# A survey of point defects in crystals that contain aluminium by calculated defect formation energy, outward shift of the neighbours, maximum atomic spin moment and gap between filled and empty levels

In what follows, 8 point defects in crystals that contain aluminium are compared by their defect formation energy, outward shift of the neighbours, maximum atomic spin moment and gap between filled and empty levels, all calculated with rev-vdW-DF2 in VASP 6.6.1.

| crystal | crystal structure | defect | defect formation energy (eV) | mean outward shift of neighbours (Å) | max. spin moment of an atom (μB) | gap between filled and empty levels (eV) |
|---|---|---|---|---|---|---|
| ScAlCl6 | R3 | Cl-on-Al antisite, cell of 32 atoms | 8.390 | 0.3 | 0.492 | 0.396 |
| AlB3N4 | Pm | N vacancy (site 3 of 4), cell of 31 atoms | 4.556 | 0.1 | 0.155 | 0.204 |
| Al4Se3S | Cm | Al-on-S antisite, cell of 32 atoms | 4.580 | 0.4 | 0.059 | 0.083 |
| AlPSe4 | I222 | Se-on-P antisite, cell of 36 atoms | 1.941 | 0.2 | 0.113 | 0.047 |
| AlCoBi2O6 | Pmm2 | O vacancy (next to 1 Al), cell of 29 atoms | 3.627 | 0.9 | 2.670 | 0.000 |
| AlHO2 | Cmc2_1 | Al vacancy, cell of 31 atoms | 12.732 | 0.2 | 0.375 | 0.000 |
| AlBN2 | Cm | B vacancy, cell of 31 atoms | 7.804 | 0.2 | 0.613 | 0.000 |
| Al2GaBN4 | Pm | Ga vacancy, cell of 31 atoms | 6.318 | 0.1 | 0.449 | 0.000 |

Between the Se-on-P antisite in AlPSe4 and the Al vacancy in AlHO2 lies the full spread in defect formation energy, from 1.941 eV to 12.732 eV. Within this set, knowing the maximum atomic spin moment gives no clear indication of the defect formation energy.

The energies listed are for neutral defects, with atoms exchanged with the pure elements.